# Formation energy and mean nearest-neighbour distance across crystals that contain titanium

For 11 crystals that contain titanium, the formation energy and mean nearest-neighbour distance given below were calculated at the MACE-MPA-0 level using MACE. The values of mean atomic mass derive from the composition, not from the calculations.

```
crystal,structure,formation energy (eV/atom),mean nearest-neighbour distance (Å),mean atomic mass (u)
TiAlW,P-6m2,-0.03,2.6310,86
Ti4Cu3Ir,P4/mmm,-0.27,2.6683,72
TiNb3Ir8,P-4m2,-0.29,2.7220,155
TiTaSi2Ge2,C2,-0.40,2.6148,72
Ti4Al3Ga,Pmmm,-0.43,2.8043,43
Zr2TiSnTe8,P2/m,-0.65,2.8549,114
HfTiN2,P-3m1,-1.47,2.2107,64
Sr2TiBiO6,P4/mmm,-2.52,2.1698,53
MgTi2O5,Cmcm,-3.16,1.9043,25
ZrTiO4,R-3m,-3.17,2.1164,34
CaTiO3,R3c,-3.29,1.9761,27
```

In terms of mean nearest-neighbour distance, Zr2TiSnTe8 (2.8549 Å) and MgTi2O5 (1.9043 Å) mark the two ends of the range. As a rule, though not without exception, the crystals with a higher mean atomic mass also show a larger mean nearest-neighbour distance. TiTaSi2Ge2 and Ti4Al3Ga run against this tendency. The mean atomic mass of TiTaSi2Ge2 is higher (72 u against 43 u), yet its mean nearest-neighbour distance is smaller (2.6148 Å against 2.8043 Å).